## Formation energy, band gap, density and mean nearest-neighbour distance across crystals of space group Pm that contain bismuth

Each row is one of 10 crystals of space group Pm that contain bismuth. The columns give formation energy, band gap, density and mean nearest-neighbour distance. Every value was calculated with LDA, using CP2K.

| crystal | formation energy (eV/atom) | band gap (eV) | density (g/cm³) | mean nearest-neighbour distance (Å) |
|---|---|---|---|---|
| BiSbAsPO8 | -1.69 | 3.232 | 5.76 | 1.7024 |
| BiSbAs2O8 | -1.33 | 3.015 | 5.97 | 1.7669 |
| Sc2InBiTe6 | -0.74 | 0.000 | 6.56 | 2.8720 |
| InBi2SbTe4S2 | -0.29 | 0.278 | 7.04 | 2.8580 |
| Bi2Sb6Te6SeS5 | -0.21 | 0.412 | 6.48 | 2.8631 |
| Bi2Sb6Te6Se5S | -0.19 | 0.183 | 6.79 | 2.9070 |
| GaInBi4Sb2Te12 | -0.18 | 0.000 | 7.35 | 2.9423 |
| AlGa2InBi2As2 | -0.12 | 0.000 | 6.40 | 2.5332 |
| Bi3Sb | 0.01 | 0.000 | 9.40 | 2.9872 |
| NiCu4AgBi2 | 0.17 | 0.000 | 11.04 | 2.5092 |

Sorting by density roughly sorts by formation energy too. The crystals with a higher density mostly show a higher formation energy. Not every pair fits. For InBi2SbTe4S2, the density is 7.04 g/cm³, higher than the 6.40 g/cm³ of AlGa2InBi2As2. Its formation energy of -0.29 eV/atom is lower than the -0.12 eV/atom of AlGa2InBi2As2. At the top of the density range is NiCu4AgBi2, with 11.04 g/cm³. At the bottom is BiSbAsPO8, with 5.76 g/cm³. A mean density of 6.04 g/cm³ holds for the 3 crystals that contain arsenic. The remaining ones average 7.81 g/cm³.